The following table gives calculated formation energy and band gap for 19 crystals that contain iodine. The calculations used LDA as implemented in Quantum ESPRESSO 7.5. The mean atomic mass is given by the composition alone and requires no calculation of the crystal.

```
crystal             mean atomic mass (u)  formation energy (eV/atom)  band gap (eV)
Cs2TiI4BrCl (Cm)                   104.1                       -1.66          0.500
Sn2AsI (R-3m)                      109.8                       -0.32          0.000
Cu2IN (I-4m2)                       67.0                        0.16          0.000
Ca2IBr3 (P-6m2)                     74.5                       -2.05          3.040
Cs2TiI5Br (I4mm)                   114.2                       -1.57          0.584
CuSbI4 (P2/m)                      115.5                       -0.53          0.395
K4I2BrCl (P2_1/m)                   65.7                       -1.90          3.784
K4I2BrCl (Cm)                       65.7                       -1.90          3.783
Hg2AsI (R3m)                       150.8                       -0.16          0.000
Cs8Mg4SbAs3I4 (P1)                 100.7                       -0.95          1.019
Li4HI3 (Pm-3m)                      51.2                       -1.10          3.356
K2ICl (C2/m)                        60.1                       -1.92          3.791
Sr2IBr3 (P-6m2)                     90.3                       -2.11          2.910
LiICl2 (R-3m)                       51.2                       -0.98          1.365
LaI3 (R-3)                         129.9                       -1.83          2.668
Co2IBr3 (P-6m2)                     80.7                       -0.22          0.000
K2IBr (C2/m)                        71.2                       -1.87          3.787
Cs8Mg4Sb3AsI4 (P1)                 105.4                       -0.94          1.022
Cs2TiI2BrCl3 (Cm)                   83.7                       -1.84          0.562
```

K2IBr and Cs2TiI2BrCl3 have nearly the same formation energy (-1.87 eV/atom and -1.84 eV/atom) but clearly different values of the band gap, at 3.787 eV and 0.562 eV. A higher formation energy tends to go with a smaller band gap, although not in every case. K2IBr has a higher formation energy than Sr2IBr3 (-1.87 eV/atom against -2.11 eV/atom), yet its band gap is larger, at 3.787 eV against 2.910 eV. Averaged over the 4 crystals that contain potassium, the band gap is 3.786 eV, compared with 1.161 eV for the remaining entries.